For 15 crystals that contain lithium, the mean nearest-neighbour distance, density of states near the Fermi level and Fermi velocity were calculated with r2SCAN using GPAW. The results are collected in the following table.

| crystal | mean nearest-neighbour distance (Å) | DOS within 0.2 eV of the Fermi level (states/eV per atom) | mean Fermi velocity (×10⁵ m/s) |
|---|---|---|---|
| Li3La (Cu3Au type) | 3.4130 | 1.3 | 1.304 |
| Li2LaIn (Heusler) | 3.0875 | 0.2 | 3.932 |
| LiBi (R-3m) | 3.0687 | 0.3 | 10.065 |
| LiCd2Ge (F-43m) | 2.9306 | 0.4 | 9.982 |
| LiInAg2 (Heusler) | 2.8461 | 0.3 | 13.051 |
| LiCdPtSn (F-43m) | 2.8358 | 0.3 | 10.094 |
| Li3Hg (Fm-3m) | 2.8317 | 0.4 | 8.314 |
| LiAs (P4/mmm) | 2.8268 | 0.2 | 13.926 |
| LiPt2Sn (Heusler) | 2.7321 | 0.4 | 8.661 |
| Li2CdPb (P-6m2) | 2.7004 | 0.4 | 9.191 |
| LiPt (WC type) | 2.6380 | 0.3 | 9.236 |
| LiAl2Pd (Heusler) | 2.6295 | 0.2 | 11.230 |
| LiPt2Ge (Heusler) | 2.6196 | 0.5 | 6.483 |
| LiGa2Ir (Heusler) | 2.6122 | 0.4 | 8.764 |
| LiNi2Ge (Heusler) | 2.4373 | 0.6 | 4.832 |

Of all crystals listed, LiAs shows the highest Fermi velocity (13.926 ×10⁵ m/s). At the other end of the range stands Li3La, with 1.304 ×10⁵ m/s. In general, the density of states near the Fermi level is lower where the Fermi velocity is higher. Against this tendency, LiCd2Ge has a higher Fermi velocity than Li2LaIn (9.982 ×10⁵ m/s and 3.932 ×10⁵ m/s) but a higher density of states near the Fermi level (0.4 states/eV per atom and 0.2 states/eV per atom).